**Computed Poisson's ratio, maximum zone-centre phonon frequency without LO shift, Debye temperature and formation energy across crystals of space group Imm2 that contain antimony**

Below are the Poisson's ratio, maximum zone-centre phonon frequency without LO shift, Debye temperature and formation energy of 14 crystals of space group Imm2 that contain antimony. All values come from PET-OMat-S calculations run in UPET 0.3.1.

| crystal | Poisson's ratio | max. phonon at Γ, no LO shift (cm⁻¹) | elastic Debye temperature (K) | formation energy (eV/atom) |
|---|---|---|---|---|
| InB2Sb2As | 0.2378 | 569.1 | 337.49 | 0.26 |
| In2BSbAs2 | 0.2595 | 563.1 | 271.85 | 0.03 |
| In2BSb3 | 0.2719 | 510.9 | 229.86 | 0.18 |
| Al2GaSbP2 | 0.2631 | 401.0 | 370.45 | -0.37 |
| Al3SbAsP | 0.2658 | 391.6 | 363.90 | -0.37 |
| AlGa2Sb2As | 0.2398 | 311.8 | 277.67 | -0.21 |
| Al4InSb5 | 0.2648 | 307.7 | 251.43 | -0.13 |
| AlGa4Sb5 | 0.2371 | 307.7 | 257.17 | -0.14 |
| AlGaInSb3 | 0.2689 | 306.2 | 224.54 | -0.12 |
| GaIn2Sb2P | 0.2706 | 287.3 | 228.77 | -0.13 |
| In3Sb2P | 0.2823 | 285.2 | 213.46 | -0.13 |
| In3SbAsP | 0.2886 | 269.0 | 222.71 | -0.16 |
| Ga2InSb3 | 0.2614 | 201.4 | 218.44 | -0.12 |
| GaIn2Sb3 | 0.2802 | 191.0 | 193.97 | -0.11 |

Among these crystals, Al2GaSbP2 has the highest Debye temperature (370.45 K) and GaIn2Sb3 the lowest (193.97 K). Crystals with a higher maximum zone-centre phonon frequency without LO shift mostly have a higher Debye temperature as well, though not in every case. The trend does not hold for In2BSbAs2 and Al3SbAsP. Although In2BSbAs2 has the higher maximum zone-centre phonon frequency without LO shift (563.1 cm⁻¹ against 391.6 cm⁻¹), its Debye temperature is lower: 271.85 K against 363.90 K. For the rest of the table the mean Debye temperature is 317.30 K, whereas the 10 crystals that contain indium average 239.25 K.